Each row of the table is one of 12 crystals of the NiAs type. The density, lattice parameter a and Fermi velocity are given for each. The calculations used TPSS and were run in VASP 6.6.1.

\begin{tabular}{lrrr}
\hline
crystal & density (g/cm³) & a (Å) & mean Fermi velocity (×10⁵ m/s) \\
\hline
AgPt & 15.730 & 2.786 & 8.51 \\
NbN & 7.984 & 2.945 & 4.47 \\
VS & 5.194 & 3.160 & 3.48 \\
TaS & 11.495 & 3.231 & 6.12 \\
TiS & 4.493 & 3.240 & 2.67 \\
CoS & 6.099 & 3.319 & 3.09 \\
NbAs & 7.913 & 3.386 & 2.98 \\
GaP & 4.886 & 3.598 & 7.26 \\
NiAs & 7.828 & 3.618 & 5.94 \\
NiBi & 11.546 & 4.143 & 6.26 \\
BiSb & 8.439 & 4.372 & 6.58 \\
LiBi & 7.788 & 4.443 & 6.33 \\
\hline
\end{tabular}

Now compare lattice parameter a and Fermi velocity. In this table there is no clear relation between them. For LiBi the lattice parameter a is 4.443 Å. No crystal in the table goes above that. For AgPt it is 2.786 Å, and none goes below. In this table, 3 crystals contain bismuth. Their mean lattice parameter a is 4.319 Å. The remaining crystals average 3.254 Å.